Each row gives the calculated formation energy, mean nearest-neighbour distance and minimum direct gap for one of 9 crystals of space group P6_3/mmc. The calculations used r2SCAN+D3(BJ), run in VASP.

| crystal | formation energy (eV/atom) | mean nearest-neighbour distance (Å) | minimum direct gap (eV) |
|---|---|---|---|
| CdSe | −0.63 | 2.65 | 0.92 |
| MoS2 | −1.06 | 2.40 | 1.75 |
| MoSe2 | −0.75 | 2.53 | 1.50 |
| GaInO3 | −2.04 | 1.99 | 2.47 |
| ScHO2 | −2.81 | 1.43 | 4.65 |
| HfS2 | −1.65 | 2.55 | 1.24 |
| SiC | 0.21 | 1.77 | 1.99 |
| SnC | 1.28 | 2.06 | 1.30 |
| GaInS3 | −0.72 | 2.45 | 0.43 |

The mean nearest-neighbour distance ranges from 1.43 Å for ScHO2 to 2.65 Å for CdSe. A larger minimum direct gap generally goes with a smaller mean nearest-neighbour distance. The trend does not hold for HfS2 against GaInS3. Although HfS2 has a larger minimum direct gap, 1.24 eV compared with 0.43 eV, its mean nearest-neighbour distance of 2.55 Å is larger than the 2.45 Å of GaInS3.